**Crystals that contain nitrogen compared by density of states near the Fermi level and mean nearest-neighbour distance**

Listed below are 8 crystals that contain nitrogen together with their density of states near the Fermi level and mean nearest-neighbour distance, as calculated in SIESTA at the LDA level. Bear in mind that the mean atomic mass is a property of the formula alone and not an output of the calculations.

```
crystal     structure  DOS within 0.2 eV of the Fermi level (states/eV per atom)  mean nearest-neighbour distance (Å)  mean atomic mass (u)
AlIn3As2N2         C2                                                       0.04                               2.1438                 68.66
B4PN3            P3m1                                                       0.08                               1.6004                 14.53
Hf3C2N         I4/mmm                                                       0.19                               2.2609                 95.58
Zr3TaN4          R-3m                                                       0.33                               2.2265                 63.83
ZrTiN2           Pmmn                                                       0.36                               2.1385                 41.78
TiMo3N2          Imm2                                                       0.36                               2.0652                 60.62
Sc3InN          Pm-3m                                                       0.44                               2.3710                 52.74
V2CN           P4/mmm                                                       0.61                               2.0372                 31.98
```

The mean nearest-neighbour distance ranges from 1.6004 Å for B4PN3 up to 2.3710 Å for Sc3InN. There is a tendency, rather than a strict rule, for a larger mean nearest-neighbour distance to accompany a higher mean atomic mass. Compare Sc3InN with AlIn3As2N2. The mean nearest-neighbour distance is 2.3710 Å for Sc3InN and 2.1438 Å for AlIn3As2N2, so Sc3InN has the larger mean nearest-neighbour distance, but its mean atomic mass is lower: 52.74 u against 68.66 u.